Below are calculated values of the formation energies for 11 crystals of space group Cm that contain carbon. The method throughout was PBE, run in GPAW. Unlike the other columns, the mean atomic mass is not a computed quantity but follows from the formula.

```
crystal     formation energy (eV/atom)  mean atomic mass (u)
Ge3Sn8C3                          0.71                 85.97
GeSn2C                            0.58                 80.52
SiGe4Sn3C2                        0.46                 69.88
SnC                               0.86                 65.36
Si6Sn5C                           0.28                 64.51
Si3Ge7C2                          0.39                 51.39
Si8Ge2SnC                         0.21                 41.72
Si7Sn2C3                          0.44                 39.17
NbSiC2                            0.03                 36.25
ZrSiC2                           -0.21                 35.83
HfVSi8C10                        -0.09                 28.71
```

Of the crystals listed, SnC has the highest formation energy, at 0.86 eV/atom, whilst ZrSiC2 has the lowest, at -0.21 eV/atom. Taken across the table, the crystals with the higher mean atomic mass mostly show the higher formation energy too. GeSn2C goes against this: its mean atomic mass is higher than that of SnC (80.52 u against 65.36 u), yet its formation energy is lower (0.58 eV/atom against 0.86 eV/atom). Si6Sn5C and Si7Sn2C3 are a further exception: Si6Sn5C has the higher mean atomic mass (64.51 u against 39.17 u), yet its formation energy is lower, at 0.28 eV/atom against 0.44 eV/atom. SnC and Si6Sn5C have almost the same mean atomic mass (65.36 u and 64.51 u), yet their values of formation energy differ clearly: 0.86 eV/atom against 0.28 eV/atom.